### Calculated net spin moment per atom, mean nearest-neighbour distance and density of crystals of three elements

Below are the net spin moment per atom, mean nearest-neighbour distance and density of 12 crystals of three elements. They come from PBE calculations in VASP 6.6.1.

```json
[
  {"crystal": "VAlBi", "structure": "P3_112", "net moment per atom (μB)": 0.24, "mean nearest-neighbour distance (Å)": 2.824, "density (g/cm³)": 8.4},
  {"crystal": "FeCuSe2", "structure": "P3m1", "net moment per atom (μB)": 0.93, "mean nearest-neighbour distance (Å)": 2.380, "density (g/cm³)": 5.3},
  {"crystal": "Ni3TeO6", "structure": "R3", "net moment per atom (μB)": 0.20, "mean nearest-neighbour distance (Å)": 2.009, "density (g/cm³)": 6.2},
  {"crystal": "MgMnTe2", "structure": "Pmn2_1", "net moment per atom (μB)": 1.25, "mean nearest-neighbour distance (Å)": 2.760, "density (g/cm³)": 4.2},
  {"crystal": "Co2NiRu", "structure": "P-6m2", "net moment per atom (μB)": 0.87, "mean nearest-neighbour distance (Å)": 2.509, "density (g/cm³)": 9.8},
  {"crystal": "NbCrN2", "structure": "P3m1", "net moment per atom (μB)": 0.35, "mean nearest-neighbour distance (Å)": 1.937, "density (g/cm³)": 6.0},
  {"crystal": "SrCo2O3", "structure": "Cmmm", "net moment per atom (μB)": 0.56, "mean nearest-neighbour distance (Å)": 1.998, "density (g/cm³)": 5.2},
  {"crystal": "Li6MnCl8", "structure": "Fm-3m", "net moment per atom (μB)": 0.33, "mean nearest-neighbour distance (Å)": 2.559, "density (g/cm³)": 2.3},
  {"crystal": "CeClO", "structure": "Cmme", "net moment per atom (μB)": 0.00, "mean nearest-neighbour distance (Å)": 2.638, "density (g/cm³)": 5.5},
  {"crystal": "Co2PdPt", "structure": "Cmmm", "net moment per atom (μB)": 1.13, "mean nearest-neighbour distance (Å)": 2.658, "density (g/cm³)": 13.0},
  {"crystal": "VBiO3", "structure": "P4mm", "net moment per atom (μB)": 0.37, "mean nearest-neighbour distance (Å)": 2.030, "density (g/cm³)": 8.1},
  {"crystal": "CoMo6Se8", "structure": "R-3", "net moment per atom (μB)": 0.17, "mean nearest-neighbour distance (Å)": 2.518, "density (g/cm³)": 7.0}
]
```

No clear trend connects the mean nearest-neighbour distance with the net spin moment per atom in this set.